## Onset of strong absorption and volume per atom for a set of crystals that contain gallium

The table below lists the calculated onset of strong absorption and volume per atom of 13 crystals that contain gallium, obtained with r2SCAN in VASP.

```
crystal	structure	onset of absorption above 10 per μm (eV)	volume per atom (Å³)
AlGaAu2Se4	I-4	1.850	24.349
Ga4In3AgS8	P4/m	1.204	22.578
AlGa2Ag3S6	P31m	2.462	18.665
Sc3GaN4	P-43m	3.620	13.768
Li2AlGaSe4	I-4	3.601	23.212
La2AlGaO6	R-3	5.369	11.348
GdGaO3	cubic perovskite	4.620	11.132
Al3GaC3	Pm	3.632	11.638
AgGaS2	I4/mcm	2.831	20.113
Ga2S3	Cc	3.670	21.895
AlGaSbAs	Pmm2	1.984	25.942
LaGaO3	cubic perovskite	4.696	11.704
AlGa2Ag3S6	P31c	2.470	18.676
```

At the top of the range stands La2AlGaO6, with an onset of strong absorption of 5.369 eV. At the bottom stands Ga4In3AgS8, with 1.204 eV. Next, set onset of strong absorption against volume per atom. On the whole, the crystals with a higher onset of strong absorption are those with a smaller volume per atom. Li2AlGaSe4 runs against this trend. Its onset of strong absorption is higher than that of AlGa2Ag3S6 (P31m) (3.601 eV against 2.462 eV), yet its volume per atom is larger (23.212 Å³ against 18.665 Å³). Turning to Ga2S3 and Sc3GaN4, we meet another exception. The onset of strong absorption is higher for Ga2S3 (3.670 eV) than for Sc3GaN4 (3.620 eV), yet the volume per atom of Ga2S3 is larger, at 21.895 Å³ compared with 13.768 Å³ for Sc3GaN4. Both Li2AlGaSe4 and Al3GaC3 have close values of onset of strong absorption (3.601 eV and 3.632 eV), yet Li2AlGaSe4 has a volume per atom of 23.212 Å³ and Al3GaC3 one of 11.638 Å³. The 3 crystals that contain oxygen have a mean onset of strong absorption of 4.895 eV. The others average 2.732 eV.